**Calculated minimum direct gap, mean nearest-neighbour distance and electron affinity for films with (010) faces**

Calculations with PBE in CP2K 2026.2 gave the minimum direct gap, mean nearest-neighbour distance and electron affinity of 17 films with (010) faces shown in the table.

| crystal | crystal structure | film | minimum direct gap (eV) | mean nearest-neighbour distance (Å) | electron affinity (eV) |
|---|---|---|---|---|---|
| Ca2ClF3(010) | – | 7 Å, Cl at the surface | 5.7 | 2.3401 | 2.307 |
| ScAlGaN3(010) | Imm2 | 6.6 Å | 1.9 | 2.0913 | 2.684 |
| In3SbAsP(010) | Imm2 | 4.4 Å | 1.0 | 2.6199 | 3.792 |
| Sc2GaN3(010) | Immm | 8.9 Å | 1.1 | 2.1699 | 3.115 |
| Si2GeN4(010) | P2_1/m | 4.4 Å | 0.6 | 1.7075 | 5.505 |
| Ca2BrF3(010) | – | 7 Å, Br at the surface | 4.8 | 2.3635 | 2.841 |
| ScAlIn2N4(010) | – | 9 Å, Al at the surface | 1.0 | 2.1833 | 4.005 |
| CaF2(010) | – | 8 Å, F at the surface | 5.6 | 2.2448 | 2.354 |
| SnSiO4(010) | Cmmm | 9.7 Å | 1.0 | 1.8682 | 6.254 |
| KYC4(010) | C2/m | 7.7 Å | 2.7 | 1.7445 | 2.967 |
| SiGeO4(010) | Cmmm | 9.2 Å | 1.7 | 1.8175 | 5.988 |
| SrCl2(010) | – | 13 Å, Cl at the surface | 5.1 | 2.8672 | 2.713 |
| AlGa2SbPN(010) | – | 7 Å, Sb at the surface | 1.5 | 2.0824 | 3.585 |
| Sr2Cl3F(010) | – | 13 Å, F at the surface | 5.0 | 2.7275 | 1.478 |
| BaCaSn2S4(010) | – | 12 Å, Ca at the surface | 1.9 | 2.6990 | 2.711 |
| Sr2BrCl3(010) | – | 13 Å, Br at the surface | 4.5 | 2.9090 | 2.843 |
| TiO2(010) | Pbcn | 11.2 Å | 2.6 | 1.8531 | 4.585 |

Among the crystals listed, minimum direct gap is largest for Ca2ClF3(010) and smallest for Si2GeN4(010), with 5.7 eV and 0.6 eV respectively. A larger electron affinity mostly goes with a smaller minimum direct gap. SiGeO4(010) departs from the tendency relative to In3SbAsP(010): electron affinity 5.988 eV against 3.792 eV, minimum direct gap 1.7 eV against 1.0 eV. Its minimum direct gap is thus larger although its electron affinity is larger. The tendency also fails for TiO2(010) relative to Sc2GaN3(010). With electron affinity values of 4.585 eV and 3.115 eV, TiO2(010) has the larger electron affinity, whereas its minimum direct gap of 2.6 eV is larger than the value of 1.1 eV for Sc2GaN3(010).